## Comparing change in volume per atom and distance to the site's neighbours among point defects in crystals that contain tungsten

Here we look at 10 point defects in crystals that contain tungsten. Their change in volume per atom and distance to the site's neighbours, as listed below, are results of calculations with PBEsol, performed in VASP 6.6.1.

| crystal | crystal structure | defect | change in volume (%) | mean distance to neighbours (Å) |
|---|---|---|---|---|
| W2Mo3N5 | P-6m2 | 25% Hf | 1.332 | 2.2837 |
| W3Mo2P3C2 | P3m1 | 25% Ta | 0.955 | 2.4047 |
| Cs2WCl6 | Fm-3m | Sc-doped, cell of 36 atoms | 2.321 | 2.4817 |
| Al4CuW | Cmme | Ni-doped, cell of 36 atoms | 0.495 | 2.5445 |
| WMo | CsCl type | 12.5% Nb | 0.559 | 2.7353 |
| WMo3 | P4/mmm | 12.5% Nb, +1.5% biaxial strain in the (001) plane | 0.149 | 2.7528 |
| Al10WMo | P312 | Si-doped, cell of 48 atoms | −0.409 | 2.7539 |
| Al5CuW2 | P4/mmm | Ge-doped, cell of 32 atoms | −0.019 | 2.7541 |
| Ta5W4Mo | P4/mmm | Hf-doped, cell of 40 atoms | 0.344 | 2.8043 |
| Ba2CaWS6 | I4/m | La-doped, cell of 30 atoms | −1.826 | 3.1386 |

The table suggests an inverse connection between change in volume per atom and distance to the site's neighbours. Crystals with a larger change in volume per atom usually show a smaller distance to the site's neighbours. The tendency does not hold for every pair. Compare Hf-doped Ta5W4Mo and Si-doped Al10WMo: Hf-doped Ta5W4Mo has the larger change in volume per atom (0.344 % against −0.409 %), while its distance to the site's neighbours is larger (2.8043 Å against 2.7539 Å).